Listed are 7 films with (110) faces together with their density of states near the Fermi level and work function. The numbers come from calculations with r2SCAN, run in VASP 6.6.1. The crystal structures were relaxed beforehand with PBEsol, a different method from the one used for the values here.

\begin{tabular}{lrrrr}
\hline
crystal & crystal structure & film & DOS within 0.2 eV of the Fermi level (states/eV per atom) & work function (eV) \\
\hline
FeSi(110) & – & 14 Å, Fe at the surface & 0.287 & 4.97 \\
W(110) & bcc & 6.7 Å & 0.779 & 4.92 \\
TaReTe2S2(110) & Imm2 & 15.3 Å & 0.394 & 4.75 \\
Al2Pt(110) & – & 8 Å, Al at the surface & 0.406 & 4.52 \\
MnFeNiPd(110) & P4mm & 3.8 Å & 0.736 & 4.47 \\
Cs2WCl6(110) & – & 7 Å, Cl at the surface & 1.526 & 4.20 \\
TiCuRuW(110) & P4mm & 4.4 Å & 0.860 & 4.12 \\
\hline
\end{tabular}

There is a general tendency for a higher density of states near the Fermi level to go with a smaller work function. Do not expect it to hold for every pair. The trend does not hold for W(110) compared with Al2Pt(110). Although W(110) has the higher density of states near the Fermi level, 0.779 states/eV per atom against 0.406 states/eV per atom, its work function of 4.92 eV is larger than the 4.52 eV of Al2Pt(110).